# Table of minimum direct gap, ionisation energy and electron affinity for films with (11-20) faces

Here we list 14 films with (11-20) faces together with their minimum direct gap, ionisation energy and electron affinity. The values are results of PBE+D3(BJ) calculations that we run in CP2K. All structures come from a prior relaxation with PBE.

| crystal | crystal structure | film | minimum direct gap (eV) | ionisation energy (eV) | electron affinity (eV) |
|---|---|---|---|---|---|
| AuSbTe2(11-20) | R3m | 4.1 Å | 0.156 | 4.007 | 3.857 |
| In2BAs3(11-20) | P3m1 | 6.1 Å | 0.480 | 4.538 | 4.246 |
| GaIn4Sb5(11-20) | R3m | 7.0 Å | 0.620 | 4.602 | 4.304 |
| GaAlSb2(11-20) | R3m | 8.8 Å | 1.013 | 4.688 | 3.966 |
| InAs(11-20) | wurtzite | 8.7 Å | 1.037 | 4.991 | 3.964 |
| HgZnTe2(11-20) | R3m | 6.8 Å | 1.049 | 5.091 | 4.042 |
| Al3In2Sb4As(11-20) | R3m | 4.4 Å | 1.462 | 5.102 | 3.712 |
| AlInAsP(11-20) | R3m | 8.2 Å | 1.495 | 5.322 | 3.953 |
| MgZn2O3(11-20) | P3m1 | 8.2 Å | 1.674 | 5.678 | 4.064 |
| Al4GaP5(11-20) | R3m | 3.9 Å | 2.293 | 6.068 | 3.843 |
| ZnCd2S3(11-20) | P3m1 | 4.1 Å | 2.312 | 6.086 | 3.774 |
| LiAlS2(11-20) | R3m | 7.6 Å | 2.568 | 6.235 | 3.666 |
| KBrO3(11-20) | R3m | 9.1 Å | 4.180 | 6.610 | 2.455 |
| LiCl(11-20) | wurtzite | 13.7 Å | 5.832 | 7.738 | 1.907 |

Sorting the crystals by ionisation energy gives exactly the same order as sorting them by minimum direct gap.